**Crystals that contain selenium, with calculated effective hole mass and band gap**

The table below lists effective hole mass and band gap for 7 crystals that contain selenium, calculated with optB88-vdW in CP2K 2026.2. The structures used were those relaxed previously with r2SCAN+rVV10, a separate method. The mean atomic mass requires no calculation of the kind described here. It is fixed by the formula.

```
crystal       structure  hole mass (mₑ)  mean atomic mass (u)  band gap (eV)
W2Mo2Te5Se3        P3m1             1.7                119.54            0.6
W2Mo2Te5Se2S         Cm             1.3                115.63            0.7
WMoTeSe3             Cm             1.1                107.38            0.8
W2Te3Se              Cm             1.2                138.24            0.8
Ge2Sn2Se3S           Pm             0.4                 81.46            0.9
W4Te5Se3             Cm             1.2                134.19            0.9
W4TeSe7              Cm             0.9                117.98            1.0
```

As a tendency, the crystals whose effective hole mass is larger show a smaller band gap. W4Te5Se3 and WMoTeSe3 do not follow the tendency. The effective hole mass is 1.2 mₑ for W4Te5Se3 and 1.1 mₑ for WMoTeSe3, so larger for W4Te5Se3, while the band gap of W4Te5Se3 (0.9 eV) is larger than that of WMoTeSe3 (0.8 eV). A mean effective hole mass of 1.4 mₑ is found for the 3 crystals that contain molybdenum, and one of 0.9 mₑ for the others. Of all entries, W2Mo2Te5Se3 has the largest effective hole mass (1.7 mₑ) and Ge2Sn2Se3S the smallest (0.4 mₑ).